**Band gap, volume per atom and shear modulus for a set of crystals that contain carbon**

The following table collects calculated values of the band gap, volume per atom and shear modulus for 9 crystals that contain carbon. Each value was obtained with HSE06+D3(BJ), as implemented in the unnamed code.

```
crystal       structure  band gap (eV)  volume per atom (Å³)  shear modulus (GPa)
C4S3F4              P-1          3.577                 16.48                  2.9
CSO                 R3m          6.055                 21.59                  3.2
SeCO                R3m          5.098                 23.28                  3.9
PH13C16O2           P-1          1.813                  9.55                  4.6
C4S3Br4             P-1          2.502                 22.55                  4.9
HgH4C3NCl2          P-1          4.108                 13.89                  5.5
PH2SeC8F3           P-1          2.011                 12.77                  6.1
HgH4C3NF2           P-1          3.958                  9.99                  7.9
CuH12C4N20F2       P4nc          4.085                  9.06                 15.9
```

The shear modulus ranges from 2.9 GPa for C4S3F4 to 15.9 GPa for CuH12C4N20F2. Crystals with a higher shear modulus tend to have a smaller volume per atom.

The tendency does not hold for SeCO and C4S3F4. Of the two, SeCO has the higher shear modulus, at 3.9 GPa compared with 2.9 GPa. Its volume per atom, however, is larger: 23.28 Å³ compared with 16.48 Å³. HgH4C3NCl2 and PH13C16O2 likewise do not follow the tendency. With 5.5 GPa, HgH4C3NCl2 has a higher shear modulus than PH13C16O2, which reaches 4.6 GPa. The volume per atom of HgH4C3NCl2 is nonetheless larger, at 13.89 Å³ against 9.55 Å³. Averaged over the 3 crystals that contain nitrogen, the shear modulus is 9.8 GPa. The remaining crystals average 4.3 GPa.